### Computed longitudinal speed of sound, shear modulus, lattice parameter c and Debye temperature for crystals of space group C2 that contain selenium

I calculated the longitudinal speed of sound, shear modulus, lattice parameter c and Debye temperature of 9 crystals of space group C2 that contain selenium with SevenNet-0, using SevenNet, and collect the results in the table below.

| crystal | longitudinal speed of sound (km/s) | shear modulus (GPa) | c (Å) | elastic Debye temperature (K) |
|---|---|---|---|---|
| Li2Ga2SeS3 | 4.3 | 18 | 5.7120 | 284.4 |
| Li2Ga2Se3S | 3.8 | 16 | 5.8190 | 239.7 |
| Li2Ga2TeSe3 | 3.3 | 12 | 6.0985 | 190.1 |
| In2Ag2SeS3 | 3.6 | 11 | 6.0266 | 173.1 |
| Ga2CuAgTe2Se2 | 3.3 | 12 | 5.9908 | 165.4 |
| In2Ag2Se3S | 3.3 | 11 | 6.1294 | 160.8 |
| Zn3Cd6HgTe8Se2 | 3.0 | 10 | 6.3981 | 142.4 |
| ZnCd6Hg3Te8Se2 | 2.9 | 10 | 6.5029 | 134.5 |
| TiHg4GeSe8 | 2.2 | 9 | 8.2528 | 129.9 |

On the whole, the Debye temperature rises with the shear modulus: where the shear modulus is higher, the Debye temperature is mostly higher too. The trend breaks down for Ga2CuAgTe2Se2 relative to In2Ag2SeS3. Its shear modulus is higher, at 12 GPa against 11 GPa, but its Debye temperature is lower, at 165.4 K against 173.1 K. Of the crystals in the table, Li2Ga2SeS3 has the highest Debye temperature, 284.4 K, and TiHg4GeSe8 has the lowest, 129.9 K. I find a mean Debye temperature of 238.1 K for the 3 crystals that contain lithium, and of 151.0 K for the rest.